# Table of volume per atom and formation energy for crystals that contain potassium

The following table gives calculated values for 7 crystals that contain potassium: the volume per atom and formation energy, obtained with PET-OMAD-S in UPET 0.3.1.

```
crystal,structure,volume per atom (Å³),formation energy (eV/atom)
K2Be2SbAs,P-6m2,24.60,-0.28
KIn6Ag4,P-6m2,23.13,-0.10
KIn6Au4,P-6m2,22.76,-0.28
K3NaI4,Pm-3m,40.69,-1.51
KIn6Cu4,P-6m2,20.23,-0.02
KAlTeS,Pmm2,31.48,-0.85
K4ZnBiAs,R3m,39.47,-0.38
```

- Crystals with a larger volume per atom tend to have a lower formation energy, though not without exception.
- The trend does not hold for KIn6Ag4 and KIn6Au4. Although KIn6Ag4 has the larger volume per atom, 23.13 Å³ compared with 22.76 Å³, its formation energy of -0.10 eV/atom is higher than that of KIn6Au4, -0.28 eV/atom.
- Averaged over the 3 crystals that contain indium, the formation energy comes to -0.13 eV/atom, compared with -0.76 eV/atom for the rest.
- The formation energy drops steadily down the group, as the series KIn6Cu4 -0.02 eV/atom, KIn6Ag4 -0.10 eV/atom, KIn6Au4 -0.28 eV/atom shows.
- Of the crystals in the table, KIn6Cu4 has the highest formation energy (-0.02 eV/atom) and K3NaI4 has the lowest formation energy (-1.51 eV/atom).